Calculated maximum atomic spin moment and density of states near the Fermi level of crystals of space group Cmmm

For 8 crystals of space group Cmmm, the maximum atomic spin moment and density of states near the Fermi level were calculated with PBE, using GPAW 26.7.0, and are summarised in the table.

| crystal | max. spin moment of an atom (μB) | DOS within 0.2 eV of the Fermi level (states/eV per atom) |
|---|---|---|
| Co2PtRh | 1.90 | 1.3 |
| Fe4Co3Ni | 2.78 | 1.0 |
| Fe2CoNi | 2.62 | 0.9 |
| CrCoF4 | 3.21 | 0.6 |
| MnFe4Co3 | 2.67 | 0.6 |
| HfVCo4Si4 | 1.01 | 0.6 |
| V2S5 | 0.62 | 0.5 |
| CaMn2O3 | 3.18 | 0.4 |

The maximum atomic spin moment is largest for CrCoF4, with 3.21 μB, and smallest for V2S5, with 0.62 μB. Within this set, the maximum atomic spin moment cannot be inferred from the density of states near the Fermi level, as no clear relation between them is seen.